## Overview of mean nearest-neighbour distance and density of states near the Fermi level for films that contain nickel

This page gives calculated mean nearest-neighbour distance and density of states near the Fermi level for 9 films that contain nickel. The calculations were done in Quantum ESPRESSO at the PBE level.

<table>
<tr><th>crystal</th><th>crystal structure</th><th>film</th><th>mean nearest-neighbour distance (Å)</th><th>DOS within 0.2 eV of the Fermi level (states/eV per atom)</th></tr>
<tr><td>TiNiWMo(110)</td><td>F-43m</td><td>8.7 Å</td><td>2.5867</td><td>1.16</td></tr>
<tr><td>Zr2HfAl3Ni3(010)</td><td>Amm2</td><td>5.9 Å</td><td>2.5440</td><td>0.96</td></tr>
<tr><td>TiAlNiRu(110)</td><td>P4mm</td><td>6.5 Å</td><td>2.5197</td><td>0.50</td></tr>
<tr><td>GaNi2Bi(100)</td><td>Pmn2_1</td><td>8.1 Å</td><td>2.4886</td><td>0.68</td></tr>
<tr><td>CaNi2As2(100)</td><td>I4/mmm</td><td>6.2 Å</td><td>2.4535</td><td>0.57</td></tr>
<tr><td>Al3Ni2Cu2(001)</td><td>C2/m</td><td>5.9 Å</td><td>2.3928</td><td>0.53</td></tr>
<tr><td>TaNiSi2(100)</td><td>Pmn2_1</td><td>6.1 Å</td><td>2.3906</td><td>0.56</td></tr>
<tr><td>Sr2ZnNiP2F2(100)</td><td>–</td><td>8 Å, Ni at the surface</td><td>2.3302</td><td>0.30</td></tr>
<tr><td>CoNiIrSi6(100)</td><td>I4mm</td><td>3.9 Å</td><td>2.3200</td><td>0.43</td></tr>
</table>

Of all crystals in the table, TiNiWMo(110) has the highest density of states near the Fermi level (1.16 states/eV per atom) and Sr2ZnNiP2F2(100) the lowest density of states near the Fermi level (0.30 states/eV per atom). There is a rough trend that the density of states near the Fermi level is higher where the mean nearest-neighbour distance is larger. The trend breaks for TiAlNiRu(110) and CaNi2As2(100). TiAlNiRu(110) has a mean nearest-neighbour distance of 2.5197 Å and CaNi2As2(100) one of 2.4535 Å, yet the density of states near the Fermi level is 0.50 states/eV per atom for TiAlNiRu(110) and 0.57 states/eV per atom for CaNi2As2(100), so lower for TiAlNiRu(110).